**Crystals of four elements compared by Young's modulus, formation energy and transverse speed of sound**

The table lists Young's modulus, formation energy and transverse speed of sound for 16 crystals of four elements, all computed with PET-OMAD-S in UPET.

```
crystal,structure,Young's modulus (GPa),formation energy (eV/atom),transverse speed of sound (km/s)
ZrTa2MoC2,P3m1,207.0,-0.533,2.60
AlTlAsP,R3m,75.4,-0.115,2.28
AlInSbN,R3m,63.7,-0.018,2.09
MgIn4CdSe8,F-43m,30.5,-0.611,1.39
Al4Ga4P7N,Cm,115.5,-0.449,3.66
Cd2HgTe2Se,P3m1,37.7,-0.333,1.46
ScAl2B5As8,Cm,109.6,0.049,3.04
ZrTaNb2N4,P-6m2,395.6,-1.476,3.97
AlGa2As2P,Imm2,97.3,-0.384,2.96
Al4SbAs2P,Cm,86.7,-0.356,3.07
Cs2GeSnI6,P4/m,23.3,-1.030,1.38
GaAgSnS4,I-4,45.5,-0.453,2.03
CsPbBrCl2,P4/mmm,19.7,-1.488,1.29
Al6As2PN3,P31m,100.5,-0.587,3.31
Ga3InAs2P2,Pm,92.2,-0.291,2.72
Cs2Ag2Br3Cl3,Fmm2,24.9,-1.097,1.43
```

ZrTaNb2N4 has the highest Young's modulus (395.6 GPa), CsPbBrCl2 the lowest (19.7 GPa). Where the Young's modulus is higher, the transverse speed of sound is mostly higher as well. An exception: ZrTa2MoC2 has a higher Young's modulus than Al4SbAs2P (207.0 GPa, 86.7 GPa), and still its transverse speed of sound is lower (2.60 km/s, 3.07 km/s). For the 4 entries that contain nitrogen, the Young's modulus averages 168.8 GPa. The remaining ones average 70.8 GPa.